## Calculated elastic constant C12, longitudinal speed of sound and lattice parameter a of crystals of space group P3m1 that contain phosphorus

Below are the elastic constant C12, longitudinal speed of sound and lattice parameter a of 13 crystals of space group P3m1 that contain phosphorus. All values were calculated with PET-MAD-S 1.6+D3(BJ) in UPET 0.3.1.

| crystal | C12 (GPa) | longitudinal speed of sound (km/s) | a (Å) |
|---|---|---|---|
| Ga3SbAsP | 37 | 4.74 | 4.04 |
| Ga3As2P | 41 | 5.07 | 3.92 |
| GaIn2SbP2 | 41 | 4.42 | 4.19 |
| In3As2P | 44 | 4.20 | 4.24 |
| Al2InAsP2 | 47 | 5.74 | 4.00 |
| AlGaInP3 | 48 | 5.82 | 3.94 |
| AlGa2P3 | 49 | 6.42 | 3.83 |
| Al2BAsP2 | 50 | 7.41 | 3.69 |
| AlTlAsP | 50 | 4.28 | 4.10 |
| Mg3SbP | 54 | 4.67 | 4.33 |
| Al2InP2N | 68 | 6.30 | 3.69 |
| Al2PN | 69 | 8.71 | 3.42 |
| AlBPN | 73 | 10.35 | 3.15 |

For lattice parameter a, the extremes were Mg3SbP at 4.33 Å and AlBPN at 3.15 Å. Where the longitudinal speed of sound was higher, the lattice parameter a was usually smaller. This did not hold for Mg3SbP and AlTlAsP. Mg3SbP had a higher longitudinal speed of sound (4.67 km/s, against 4.28 km/s for AlTlAsP), and yet its lattice parameter a was larger: 4.33 Å against 4.10 Å. The mean lattice parameter a was 3.42 Å for the 3 crystals that contain nitrogen, against 4.03 Å for the rest.